**Ionisation energy and minimum direct gap: values for films with (100) faces**

For each of 7 films with (100) faces, the table records the ionisation energy and minimum direct gap as calculated with r2SCAN in VASP 6.6.1.

| crystal | crystal structure | film | ionisation energy (eV) | minimum direct gap (eV) |
|---|---|---|---|---|
| V2O5(100) | Pmmn | 8.8 Å | 7.54 | 1.873 |
| InTlS2(100) | I4/mcm | 3.9 Å | 5.91 | 1.796 |
| AlInTl2Se4(100) | I-42m | 12.0 Å | 6.09 | 1.242 |
| Pb7SeS6(100) | C2/m | 8.6 Å | 4.78 | 0.966 |
| Ag2HgSiTe4(100) | I-42m | 15.7 Å | 5.60 | 0.789 |
| CuAsS(100) | Pnma | 5.6 Å | 4.62 | 0.505 |
| Sr2Ca2BiSbO(100) | I4mm | 9.5 Å | 2.70 | 0.297 |

As a rule, though not without exceptions, the crystals whose minimum direct gap is larger also have the higher ionisation energy. One exception is InTlS2(100): its minimum direct gap of 1.796 eV is larger than the 1.242 eV of AlInTl2Se4(100), but its ionisation energy, 5.91 eV, is lower than that of AlInTl2Se4(100), 6.09 eV. In this table the highest ionisation energy belongs to V2O5(100) (7.54 eV) and the lowest to Sr2Ca2BiSbO(100) (2.70 eV).